## Calculation record: volume per atom and density of elemental crystals

The table lists the calculated volume per atom and density of 8 elemental crystals. All values were obtained with PBE in VASP. PBE usually gives volumes slightly larger than measured, and so densities slightly too low.

| crystal | structure | volume per atom (Å³) | density (g/cm³) |
|---|---|---|---|
| Ba | C2/m | 64.8 | 3.52 |
| Ba | P4/nmm | 64.1 | 3.56 |
| Gd | diamond | 42.7 | 6.12 |
| Ge | P6mm | 28.1 | 4.29 |
| Si | P1 | 20.2 | 2.30 |
| Rh | I4_1/amd | 15.6 | 10.95 |
| Cr | P4/nmm | 11.6 | 7.46 |
| Be | Cmmm | 9.8 | 1.53 |

In this set, the volume per atom does not follow the density in any clear way. Density is the mean atomic mass divided by the volume per atom. With the mass in u and the volume in Å³, multiplying by 1.6605 gives g/cm³. Of all entries, Ba (C2/m) has the largest volume per atom (64.8 Å³) and Be the smallest volume per atom (9.8 Å³).